# Table of degree of spin polarisation near the Fermi level and formation energy for crystals of space group F-43m

For 13 crystals of space group F-43m, the degree of spin polarisation near the Fermi level and formation energy were calculated with PBEsol using VASP 6.6.1, and the results are collected in the following table.

```
crystal	degree of spin polarisation (%)	formation energy (eV/atom)
SrTiCuH6	85	-0.04
ErAg4Re	71	0.43
ErScGaAu	67	-0.72
TiCuPbH6	65	0.22
CaNdMg4	51	-0.09
Fe2NiSi	50	-0.35
MnAgPtPb	23	0.12
CaHfFe4	19	0.02
Mn2PtMo	10	0.12
TiPt4Mo	10	-0.13
MnFeNi2	8	0.11
TiNbCu4	6	0.05
GdScFe4	5	-0.13
```

- The values of degree of spin polarisation near the Fermi level span the interval between GdScFe4, at 5 %, and SrTiCuH6, at 85 %.
- No clear connection between the formation energy and the degree of spin polarisation near the Fermi level can be seen among these crystals.
- The 3 crystals that contain manganese have a mean degree of spin polarisation near the Fermi level of 14 %, compared with 43 % for the others.